Comparing crystals of two elements by density of states near the Fermi level and formation energy

The table below lists the density of states near the Fermi level and formation energy of 17 crystals of two elements, all calculated with r2SCAN+D3(BJ)-ATM in the unnamed plane-wave code.

<table>
<tr><th>crystal</th><th>structure</th><th>DOS within 0.2 eV of the Fermi level (states/eV per atom)</th><th>formation energy (eV/atom)</th></tr>
<tr><td>Ag2Sn</td><td>antifluorite</td><td>0.375</td><td>0.1893</td></tr>
<tr><td>SrB2</td><td>P6/mmm</td><td>0.447</td><td>0.0917</td></tr>
<tr><td>V8Au</td><td>I4/mmm</td><td>0.947</td><td>-0.0619</td></tr>
<tr><td>Th2In</td><td>I4/mcm</td><td>0.942</td><td>-0.2791</td></tr>
<tr><td>ThSn</td><td>CsCl type</td><td>1.602</td><td>-0.4445</td></tr>
<tr><td>GaS</td><td>NiAs type</td><td>0.268</td><td>-0.4538</td></tr>
<tr><td>TiAl2</td><td>Cmmm</td><td>0.390</td><td>-0.4782</td></tr>
<tr><td>TaC</td><td>P6_3/mmc</td><td>0.412</td><td>-0.5779</td></tr>
<tr><td>ThBi</td><td>CsCl type</td><td>0.990</td><td>-0.6637</td></tr>
<tr><td>TiTe</td><td>WC type</td><td>0.292</td><td>-0.7548</td></tr>
<tr><td>Ta2S5</td><td>Cmmm</td><td>0.492</td><td>-0.8259</td></tr>
<tr><td>Nb2Se3</td><td>P2_1/m</td><td>0.455</td><td>-1.0145</td></tr>
<tr><td>ZrTe</td><td>WC type</td><td>0.139</td><td>-1.0829</td></tr>
<tr><td>ThAs</td><td>CsCl type</td><td>0.773</td><td>-1.2781</td></tr>
<tr><td>ThP</td><td>CsCl type</td><td>0.725</td><td>-1.3401</td></tr>
<tr><td>Sc2N</td><td>I4_1/amd</td><td>0.926</td><td>-1.4552</td></tr>
<tr><td>Sc2O</td><td>I4_1/amd</td><td>0.578</td><td>-2.2024</td></tr>
</table>

Among these crystals, Ag2Sn has the highest formation energy (0.1893 eV/atom). The lowest value, -2.2024 eV/atom, is found for Sc2O. A first guess might be that formation energy and density of states near the Fermi level go together, but in this table they show no clear relation.